### Crystals that contain silicon: net spin moments per atom

Listed below are 12 crystals that contain silicon with their net spin moments per atom, as computed with RPBE in GPAW. These calculations used structures relaxed in advance with PBEsol. The column of mean atomic mass depends only on the formula of each crystal, not on the calculations.

```json
[
  {"crystal": "Mn2MoSiO7", "structure": "Cm", "net moment per atom (μB)": 0.909, "mean atomic mass (u)": 31.45},
  {"crystal": "Co3Pd3Si2Ge", "structure": "P-6", "net moment per atom (μB)": 0.237, "mean atomic mass (u)": 69.43},
  {"crystal": "MnCoSi", "structure": "P6_3/mmc", "net moment per atom (μB)": 0.816, "mean atomic mass (u)": 47.32},
  {"crystal": "MnPt6Si", "structure": "P4/mmm", "net moment per atom (μB)": 0.000, "mean atomic mass (u)": 156.69},
  {"crystal": "Mn2WSiO7", "structure": "Cm", "net moment per atom (μB)": 0.909, "mean atomic mass (u)": 39.44},
  {"crystal": "NbIr2MoSi2", "structure": "Pmc2_1", "net moment per atom (μB)": 0.065, "mean atomic mass (u)": 104.91},
  {"crystal": "TaNbIr4Mo2Si4", "structure": "Pm", "net moment per atom (μB)": 0.065, "mean atomic mass (u)": 112.25},
  {"crystal": "CeAg2Si2", "structure": "I4/mmm", "net moment per atom (μB)": 0.125, "mean atomic mass (u)": 82.41},
  {"crystal": "MnNiSi", "structure": "P6_3/mmc", "net moment per atom (μB)": 0.789, "mean atomic mass (u)": 47.24},
  {"crystal": "MnRu2Si", "structure": "Heusler", "net moment per atom (μB)": 0.753, "mean atomic mass (u)": 71.29},
  {"crystal": "Mn2CoNiSi2", "structure": "P-3m1", "net moment per atom (μB)": 0.798, "mean atomic mass (u)": 47.28},
  {"crystal": "TaIr2MoSi2", "structure": "Pmc2_1", "net moment per atom (μB)": 0.067, "mean atomic mass (u)": 119.58}
]
```

Crystals with a higher mean atomic mass generally have a smaller net spin moment per atom. Contrary to this tendency, the net spin moment per atom of MnCoSi (0.816 μB) is larger than that of MnNiSi (0.789 μB), even though the mean atomic mass of MnCoSi (47.32 u) is higher than that of MnNiSi (47.24 u). For the 7 crystals that contain manganese, the net spin moment per atom averages 0.711 μB. The remaining crystals average 0.112 μB.